# Computed density, formation energy and mean nearest-neighbour distance for a set of crystals that contain tantalum

This table lists 6 crystals that contain tantalum together with their density, formation energy and mean nearest-neighbour distance, each computed with SevenNet-l3i5 as implemented in SevenNet 0.13.0.

```json
[
  {"crystal": "Li2ScTa", "structure": "Pmm2", "density (g/cm³)": 5.245, "formation energy (eV/atom)": 0.3617, "mean nearest-neighbour distance (Å)": 2.808},
  {"crystal": "RbTaO3", "structure": "C2/m", "density (g/cm³)": 6.046, "formation energy (eV/atom)": -2.6272, "mean nearest-neighbour distance (Å)": 2.106},
  {"crystal": "Ba2YTaO6", "structure": "Fm-3m", "density (g/cm³)": 6.823, "formation energy (eV/atom)": -3.1647, "mean nearest-neighbour distance (Å)": 2.240},
  {"crystal": "Li2HfTa", "structure": "Pmm2", "density (g/cm³)": 8.222, "formation energy (eV/atom)": 0.3796, "mean nearest-neighbour distance (Å)": 2.809},
  {"crystal": "Ta2NbCo9", "structure": "P-3m1", "density (g/cm³)": 11.271, "formation energy (eV/atom)": -0.2335, "mean nearest-neighbour distance (Å)": 2.568},
  {"crystal": "TaMoC2", "structure": "R-3m", "density (g/cm³)": 11.470, "formation energy (eV/atom)": -0.2645, "mean nearest-neighbour distance (Å)": 2.216}
]
```

On the whole, the data show a positive tendency, with a larger mean nearest-neighbour distance mostly found alongside a higher formation energy. RbTaO3 and Ba2YTaO6 run counter to this tendency. The formation energy of RbTaO3 (−2.6272 eV/atom) exceeds that of Ba2YTaO6 (−3.1647 eV/atom), whereas the mean nearest-neighbour distance of RbTaO3 (2.106 Å) is smaller than that of Ba2YTaO6 (2.240 Å).